### Debye temperature and minimum direct gap of crystals with the wurtzite structure

VASP calculations with rev-vdW-DF2 gave the Debye temperature and minimum direct gap of the 7 crystals with the wurtzite structure tabulated below.

| crystal | elastic Debye temperature (K) | minimum direct gap (eV) |
|---|---|---|
| SiC | 1144.3 | 3.977 |
| BP | 1065.0 | 2.787 |
| AlN | 928.4 | 4.188 |
| ZnO | 393.4 | 0.748 |
| AlSb | 276.3 | 0.973 |
| CdSe | 170.2 | 0.425 |
| CdTe | 149.8 | 0.534 |

As a rule, the Debye temperature is higher where the minimum direct gap is larger. Against this, AlN has a larger minimum direct gap than SiC (4.188 eV against 3.977 eV) but a lower Debye temperature (928.4 K against 1144.3 K). The Debye temperature ranges from 149.8 K for CdTe to 1144.3 K for SiC.